For 13 crystals that contain cobalt we calculated the net spin moments per atom with PBEsol in FLEUR MaX-R8.1, and the table collects the results. We took the structures as relaxed with r2SCAN and did not relax them again. Unlike the other columns, the mean atomic mass is fixed by the formula alone.

\begin{tabular}{lrr}
\hline
crystal & mean atomic mass (u) & net moment per atom (μB) \\
\hline
CoPdPtW (Pmmm) & 136 & 0.00 \\
Al6CoPtRh4 (P4/mmm) & 69 & 0.01 \\
Al6CoPtIr4 (P4/mmm) & 99 & 0.02 \\
Al6CoNi4Pt (P4/mmm) & 54 & 0.02 \\
Al4CoPtRh2 (P4/mmm) & 71 & 0.06 \\
Ga2CoIr (P4/mmm) & 98 & 0.08 \\
Al4CoPtIr2 (Cmmm) & 93 & 0.12 \\
CoSi (Pmmn) & 44 & 0.22 \\
Co5AuSn6 (P-3m1) & 100 & 0.27 \\
CoPd8 (I4/mmm) & 101 & 0.50 \\
CoCuAgIr (P3m1) & 106 & 0.56 \\
MnAlCo2 (Heusler) & 50 & 1.01 \\
FeCo2Pb (Heusler) & 95 & 1.42 \\
\hline
\end{tabular}

The net spin moment per atom is largest for FeCo2Pb (1.42 μB) and smallest for CoPdPtW (0.00 μB). Sorting by net spin moment per atom tells you little about the mean atomic mass. The two don't follow each other in any obvious way in this set. If we split the table, the 6 crystals that contain platinum average 0.04 μB in net spin moment per atom, and the others average 0.58 μB.